Calculation setup: r2SCAN, code VASP 6.6.1. The table gives maximum atomic spin moment and band gap on the k-point mesh for 11 crystals that contain cobalt. The structures had been relaxed with PBE+U beforehand. A gap below 0.1 eV counts as zero.

| crystal | max. spin moment of an atom (μB) | gap on the k-point mesh (eV) |
|---|---|---|
| Be3Fe8CoO16 (P-4m2) | 4.10 | 0.0 |
| MnInCoO4 (C2/c) | 3.81 | 0.0 |
| V2CrCoO8 (C2/m) | 3.00 | 0.3 |
| Ca2ScCoO5 (Ima2) | 2.89 | 0.9 |
| CaLaCo3O7 (P2_1) | 2.85 | 0.4 |
| SrCrCo4O7 (Cmc2_1) | 2.84 | 0.0 |
| Rb2ZrCo3F12 (R-3m) | 2.76 | 1.7 |
| RbCoAs3O9 (P1) | 2.72 | 1.1 |
| CoSiO3 (R-3) | 2.68 | 1.3 |
| Co2SO5 (C2) | 2.67 | 1.2 |
| Co4NiO5 (R-3m) | 2.60 | 0.9 |

Of all entries, Be3Fe8CoO16 has the largest maximum atomic spin moment, at 4.10 μB. Co4NiO5 has the smallest, at 2.60 μB. Sorting by maximum atomic spin moment roughly reverses the order by band gap on the k-point mesh, with a larger maximum atomic spin moment usually meaning a smaller band gap on the k-point mesh. The tendency breaks for Rb2ZrCo3F12 and Co4NiO5. Although the maximum atomic spin moment of Rb2ZrCo3F12 (2.76 μB) is larger than that of Co4NiO5 (2.60 μB), the band gap on the k-point mesh of Rb2ZrCo3F12 (1.7 eV) is larger than that of Co4NiO5 (0.9 eV). Ca2ScCoO5 and SrCrCo4O7 have nearly the same maximum atomic spin moment (2.89 μB and 2.84 μB) but clearly different band gap on the k-point mesh (0.9 eV and 0.0 eV).